### Crystals that contain gallium, calculated density, mean nearest-neighbour distance, formation energy and minimum direct gap

The table lists 11 crystals that contain gallium with their density, mean nearest-neighbour distance, formation energy and minimum direct gap, calculated with r2SCAN+D4 in VASP 6.6.1.

| crystal | structure | density (g/cm³) | mean nearest-neighbour distance (Å) | formation energy (eV/atom) | minimum direct gap (eV) |
|---|---|---|---|---|---|
| GaIn3Te4 | P3m1 | 5.510 | 2.75 | -0.433 | 0.578 |
| GaIn3Se4 | P3m1 | 5.324 | 2.60 | -0.650 | 0.783 |
| GaTlS2 | P3m1 | 5.777 | 2.47 | -0.484 | 0.807 |
| GaBAs2 | P-4m2 | 5.382 | 2.21 | -0.091 | 0.939 |
| GaBP2 | P-4m2 | 3.820 | 2.11 | -0.282 | 0.971 |
| GaTe | R3m | 5.346 | 2.55 | -0.418 | 1.112 |
| GaIn3S4 | P3m1 | 4.455 | 2.48 | -0.737 | 1.295 |
| Ga4Se3S | P3m1 | 4.772 | 2.42 | -0.706 | 1.535 |
| Zn2GaIn3O8 | R-3m | 6.604 | 2.04 | -1.867 | 2.097 |
| GaS | R3m | 3.898 | 2.33 | -0.819 | 2.293 |
| GaBN2 | P-4m2 | 5.376 | 1.71 | -0.727 | 3.981 |

The minimum direct gap and the formation energy tend to move in opposite directions. GaBAs2 and GaIn3Te4 run against this. GaBAs2 has the larger minimum direct gap (0.939 eV against 0.578 eV), but its formation energy, -0.091 eV/atom, is higher than the -0.433 eV/atom of GaIn3Te4. GaBAs2 has the highest formation energy (-0.091 eV/atom) and Zn2GaIn3O8 the lowest formation energy (-1.867 eV/atom).